## Shear modulus and elastic constant C12, computed for crystals of two elements

This table contains 13 crystals of two elements with their shear modulus and elastic constant C12, calculated with MACE-MPA-0 in MACE. The mean atomic mass is not a calculated result. It follows from the chemical formula.

| crystal | shear modulus (GPa) | C12 (GPa) | mean atomic mass (u) |
|---|---|---|---|
| PtRu5 (P-3m1) | 184.91 | 187.1 | 117 |
| GaPt7 (Fm-3m) | 60.74 | 209.7 | 179 |
| AlCu (NiAs type) | 53.09 | 81.5 | 45 |
| V7Cu (Im-3m) | 50.32 | 134.3 | 53 |
| Al2Au (antifluorite) | 48.05 | 82.9 | 84 |
| InRh (CsCl type) | 46.77 | 127.1 | 109 |
| Sn3N4 (P31c) | 40.38 | 85.6 | 59 |
| Ge11Sn (P3m1) | 36.50 | 44.7 | 76 |
| Zr8O13 (R-3) | 28.97 | 125.6 | 45 |
| CdSe (rock salt) | 26.28 | 36.9 | 96 |
| NbTe4 (P4/mcc) | 25.81 | 31.8 | 121 |
| MgAl (R-3m) | 24.02 | 38.9 | 26 |
| La3Mg (Cu3Au type) | 15.22 | 17.3 | 110 |

Elastic constant C12: maximum 209.7 GPa for GaPt7, minimum 17.3 GPa for La3Mg. Crystals with a higher shear modulus tend to have a higher elastic constant C12. AlCu departs from the tendency relative to InRh: shear modulus 53.09 GPa against 46.77 GPa, elastic constant C12 81.5 GPa against 127.1 GPa. Its elastic constant C12 is thus lower although its shear modulus is higher.